For 13 crystals that contain mercury we calculated the mean nearest-neighbour distance and density with LDA in VASP 6.6.1, and the results are in the table below. Unlike the other columns, the mean atomic mass needs no calculation beyond the formula.

```
crystal                mean nearest-neighbour distance (Å)  density (g/cm³)  mean atomic mass (u)
HgCdTe2 (P4/mmm)                                      2.97             8.95                   142
CdHgSb (half-Heusler)                                 2.93             9.30                   145
HgCdTe2 (P3m1)                                        2.79             7.06                   142
Na2Hg2TeC (P-6m2)                                     2.74             7.15                    98
Al3Hg5 (C2)                                           2.73            10.76                   135
Hg3Te2Se (P3m1)                                       2.71             8.15                   156
Hg8Te4Se3S (P3m1)                                     2.64             8.13                   149
HgCdSe2 (Pmn2_1)                                      2.62             7.04                   118
Ag2HgSiTe4 (I-42m)                                    2.61             6.66                   119
CdHg3Pb2Se3S3 (P31m)                                  2.58             6.95                   122
ZnCdHgSe3 (Imm2)                                      2.52             6.65                   103
CdHgPF (P-6m2)                                        2.45             7.41                    91
Zn5HgSe6 (P3m1)                                       2.43             6.11                    83
```

On the whole, the mean nearest-neighbour distance and the density go up together: a larger mean nearest-neighbour distance tends to come with a higher density. The trend breaks for HgCdTe2 (P3m1) and Hg3Te2Se. HgCdTe2 (P3m1) has a mean nearest-neighbour distance of 2.79 Å and Hg3Te2Se one of 2.71 Å, yet the density is 7.06 g/cm³ for HgCdTe2 (P3m1) and 8.15 g/cm³ for Hg3Te2Se, so lower for HgCdTe2 (P3m1). Compare Al3Hg5 and Hg3Te2Se. Their mean nearest-neighbour distances are close, 2.73 Å and 2.71 Å, while their densities are clearly apart, 10.76 g/cm³ and 8.15 g/cm³. HgCdTe2 (P4/mmm) comes out with the largest mean nearest-neighbour distance, at 2.97 Å, while Zn5HgSe6 has the smallest mean nearest-neighbour distance, at 2.43 Å.